None of the values in this table are measured. The minimum direct gaps of these 9 crystals that contain strontium come from r2SCAN calculations carried out in VASP. The structures used here had already been relaxed with another method, PBEsol. The mean atomic mass follows from the formula of each crystal and was not calculated.

| crystal | minimum direct gap (eV) | mean atomic mass (u) |
|---|---|---|
| SrWO4 (I4_1/a) | 4.873 | 55.9 |
| SrHf2PbO6 (Pmm2) | 3.905 | 74.8 |
| SrSc2ZrO6 (R32) | 3.674 | 36.5 |
| SrZr2SnO6 (P4/mmm) | 3.323 | 48.5 |
| SrCaTi2O6 (Pmm2) | 2.704 | 31.9 |
| Sr2TiPbO6 (P4/mmm) | 2.081 | 52.6 |
| Sr2ZrPbO6 (Amm2) | 1.782 | 57.0 |
| SrAlS2F (P4/mmm) | 1.359 | 39.5 |
| SrZn2As2 (P-3m1) | 0.769 | 73.6 |

Sorting the table by mean atomic mass does not put the minimum direct gap in any recognisable order. The largest minimum direct gap in the table belongs to SrWO4, at 4.873 eV, and the smallest to SrZn2As2, at 0.769 eV. The mean atomic mass hardly differs between SrWO4 (55.9 u) and Sr2ZrPbO6 (57.0 u). The minimum direct gap, on the other hand, does: 4.873 eV against 1.782 eV.